### Table of density and mean nearest-neighbour distance for crystals of three elements

This section reports calculated values of the density and mean nearest-neighbour distance for 10 crystals of three elements. All calculations were carried out in MACE at the MACE-MPA-0 level.

| crystal | density (g/cm³) | mean nearest-neighbour distance (Å) |
|---|---|---|
| Hf4Co7Ge6 (Im-3m) | 10.8 | 2.51 |
| CoNi2Pd (C2/m) | 9.6 | 2.52 |
| Ti4NbRu5 (P4/m) | 8.8 | 2.66 |
| Ti2HgO2 (P4mm) | 5.7 | 2.23 |
| Sc3InN4 (P4/mmm) | 5.3 | 2.25 |
| ScNiP (half-Heusler) | 5.0 | 2.45 |
| NbSi2C3 (Cmc2_1) | 4.4 | 1.92 |
| NbAlO4 (Cmc2_1) | 4.1 | 1.84 |
| Mg10GeBi (C2) | 3.2 | 3.09 |
| Na2SnCl6 (P4/mnc) | 2.4 | 2.56 |

The crystals Hf4Co7Ge6 and Na2SnCl6 mark the two ends of the range in density, with 10.8 g/cm³ and 2.4 g/cm³, respectively. Comparing the columns for density and mean nearest-neighbour distance reveals no consistent trend.